**Computed band gaps of crystals that contain arsenic**

In Quantum ESPRESSO 7.5, we ran LDA calculations on 6 crystals that contain arsenic. The table holds the resulting band gaps. Note the two steps: the structures were relaxed with PBEsol, and the properties were calculated afterwards with a different method. Unlike the other columns, the mean atomic mass comes straight from the formula and not from the calculations.

```
crystal      structure  band gap (eV)  mean atomic mass (u)
Ca2AsCl           P3m1          1.548                    48
Al4As3P          P-43m          1.234                    45
Al3GaAs2P2        P3m1          1.210                    45
Ga2SbAs          P-4m2          0.000                    84
Ta3Nb3As4C2      P-3m1          0.000                    95
VFeAs2           P-3m1          0.000                    64
```

In most cases, the crystals whose band gap is larger are those whose mean atomic mass is lower. Ca2AsCl and Al3GaAs2P2 go against this tendency. The band gap is 1.548 eV for Ca2AsCl and 1.210 eV for Al3GaAs2P2, so it is larger for Ca2AsCl, but the mean atomic mass of Ca2AsCl is higher: 48 u compared with 45 u.

Keep in mind that LDA usually gives band gaps that are smaller than measured.